# Sheets that contain platinum: ionisation energy and band gap

The table below lists the ionisation energy and band gap of 7 sheets that contain platinum, all of which were calculated with HSE06@PBE in GPAW 26.7.0. Before these calculations, the structures of the crystals had been relaxed with a different method, rev-vdW-DF2.

| crystal | form | ionisation energy (eV) | band gap (eV) |
|---|---|---|---|
| ZnPtO2 | 2 layers | 6.746 | 2.2 |
| PtSnP2Se6 | single layer | 5.873 | 1.6 |
| PtSnSe2S2 | single layer | 5.958 | 1.4 |
| PtSnSe4 | 2 layers | 5.947 | 1.4 |
| PtSn3Se8 | 2 layers | 6.158 | 1.3 |
| PtS2 | 3 layers | 5.930 | 1.2 |
| PtSnSe3S | 2 layers | 5.980 | 1.1 |

At 6.746 eV, the ionisation energy of ZnPtO2 is the highest in the table, whereas PtSnP2Se6 has the lowest ionisation energy, with 5.873 eV. In this table, the band gap and the ionisation energy do not seem to be related in any clear way.